So we have 16 crystals that contain zinc. For each, the table shows the mean nearest-neighbour distance, effective electron mass and minimum direct gap, calculated with PBE. The code was VASP.

```
crystal      structure  mean nearest-neighbour distance (Å)  electron mass (mₑ)  minimum direct gap (eV)
MgZnF4          I4_1/a                               1.9677               0.497                    4.619
MgZn3O4          P-43m                               1.9920               0.205                    1.272
ZnGeSn2O4           Cm                               2.0577               0.516                    1.814
Mg3Zn2Cd3O8       Pmm2                               2.1501               0.189                    0.927
KNaZn2F6         Fm-3m                               2.2178               0.449                    3.428
Zn5BeTeS5         P3m1                               2.3205               0.176                    1.055
MgZn4Se2S3         R3m                               2.4050               0.149                    1.439
Zn4PbS5          I-4m2                               2.4173               0.723                    1.769
MgZnCl4           Cmmm                               2.4568               0.385                    3.298
Mg3ZnHg2S6        P3m1                               2.4638               0.158                    0.997
MgZn5Se6            Cm                               2.4908               0.108                    1.324
Cs2Zn3SeN2      P6/mmm                               2.4938               0.227                    0.331
Zn7Te5Se2          R3m                               2.5916               0.083                    0.529
Zn3PbTe2Se2         Pm                               2.5994               0.350                    1.003
Zn4Te3Se           R3m                               2.6007               0.081                    0.604
Mg2Zn5CdTe8        R3m                               2.7086               0.090                    0.908
```

The mean nearest-neighbour distance runs from 1.9677 Å for MgZnF4 up to 2.7086 Å for Mg2Zn5CdTe8. Put the minimum direct gap next to the mean nearest-neighbour distance. Mostly, when one goes up, the other goes down. The trend isn't perfect. Compare MgZnCl4 with MgZn3O4. Minimum direct gap: 3.298 eV and 1.272 eV. Mean nearest-neighbour distance: 2.4568 Å and 1.9920 Å. So MgZnCl4 has the larger minimum direct gap, but its mean nearest-neighbour distance is larger.